# Outward shift of the neighbours and maximum shift of a host atom for a set of point defects in crystals that contain aluminium

Here we give the outward shift of the neighbours and maximum shift of a host atom of 14 point defects in crystals that contain aluminium. The values come from MACE-MPA-0 calculations in MACE.

| crystal | crystal structure | defect | mean outward shift of neighbours (Å) | max. shift of a host atom (Å) |
|---|---|---|---|---|
| Ti2Al12WMo | I4/mmm | Ti vacancy, cell of 31 atoms | 0.0 | 0.17 |
| MgAlInO4 | R3m | Al vacancy, cell of 27 atoms | 0.2 | 0.45 |
| ZnAl4Pd | I222 | Pd vacancy, −1.2% biaxial strain in the (100) plane, cell of 23 atoms | -0.1 | 0.21 |
| AlGa6InN8 | Cm | Al-on-Ga antisite (site 6 of 6), cell of 32 atoms | 0.0 | 0.05 |
| Al2PN | P3m1 | P vacancy, cell of 35 atoms | -0.1 | 0.38 |
| ScAl2Ga3N6 | P31m | Sc-on-Al antisite, cell of 36 atoms | 0.1 | 0.16 |
| Al3Ni | Cmmm | Al vacancy (next to 10 Al and 2 Ni), cell of 31 atoms | -0.1 | 0.22 |
| Al7GaN8 | Pmm2 | Al vacancy (site 4 of 5), cell of 31 atoms | 0.5 | 0.82 |
| Zn2Al3InO8 | Cm | O vacancy (site 2 of 8), cell of 27 atoms | 0.1 | 0.44 |
| Al2B3N5 | R3m | Al vacancy (site 2 of 2), cell of 39 atoms | 0.1 | 0.16 |
| Al2Ru | I4/mmm | Ru vacancy, −0.5% biaxial strain in the (001) plane, cell of 26 atoms | 0.0 | 0.08 |
| Al | hcp | Al vacancy, cell of 47 atoms | 0.0 | 0.04 |
| ZnAlInS4 | R3m | Al-on-Zn antisite, cell of 28 atoms | -0.1 | 0.20 |
| Al3CoCu2 | P4/mmm | Al vacancy (next to 6 Al and 8 Cu), cell of 23 atoms | -0.1 | 0.13 |

The maximum shift of a host atom ranges from 0.04 Å for the Al vacancy in Al to 0.82 Å for the Al vacancy in Al7GaN8. In this table, the maximum shift of a host atom and the outward shift of the neighbours show no clear relation.